**Crystals of three elements and their density of states near the Fermi level and formation energy**

Below are 12 crystals of three elements. We calculated their density of states near the Fermi level and formation energy with r2SCAN, using GPAW.

```
crystal   structure  DOS within 0.2 eV of the Fermi level (states/eV per atom)  formation energy (eV/atom)
ZrHfC2       P4/mmm                                                      0.118                     -1.1032
TaNbC          P3m1                                                      0.257                     -0.6812
AgAu3Pd2       C2/m                                                      0.311                     -0.0880
InAu3Pd        P3m1                                                      0.333                     -0.1168
TiNbAl4        Amm2                                                      0.379                     -0.4461
TiWSi2       Pmn2_1                                                      0.406                     -0.3800
TiVGe4         F222                                                      0.422                     -0.2598
Ru2BC          R-3m                                                      0.434                      0.4774
LaNi2As2     I4/mmm                                                      0.459                     -0.8933
Ti2MoN3       P-3m1                                                      0.498                     -1.3533
InAgPt6      P4/mmm                                                      0.855                     -0.2073
MnInCo2     Heusler                                                      1.019                      0.0065
```

Plot formation energy against density of states near the Fermi level for these crystals. The points show no clear pattern. ZrHfC2 has the lowest density of states near the Fermi level of all entries. MnInCo2 has the highest density of states near the Fermi level.